### Table of band gaps for crystals of space group P2_1/c

The calculations used LAK as implemented in VASP. They were carried out for 11 crystals of space group P2_1/c. The table gives the resulting band gaps. Structures were not relaxed in this step. They had been relaxed beforehand with PBE. Unlike the other columns, the mean atomic mass is fixed by the formula. Calculations of this kind leave open whether each crystal can be made. Some of the crystals exist only on paper.

| crystal | mean atomic mass (u) | band gap (eV) |
|---|---|---|
| Ca2VSbO6 | 35 | 0.0 |
| ZrGeO4 | 38 | 3.2 |
| GeSnN2 | 55 | 1.5 |
| La2ScInO6 | 53 | 4.5 |
| La2MgTiO6 | 45 | 3.8 |
| GeSnO4 | 43 | 1.8 |
| HfSiO4 | 45 | 3.7 |
| TiGeO4 | 31 | 2.1 |
| HfGeO4 | 53 | 3.2 |
| WO3 | 58 | 1.7 |
| AgP2 | 57 | 1.1 |

In this table, the band gap does not follow the mean atomic mass in any clear way. No crystal in the table exceeds the band gap of La2ScInO6, which is 4.5 eV. None falls below that of Ca2VSbO6, which is 0.0 eV.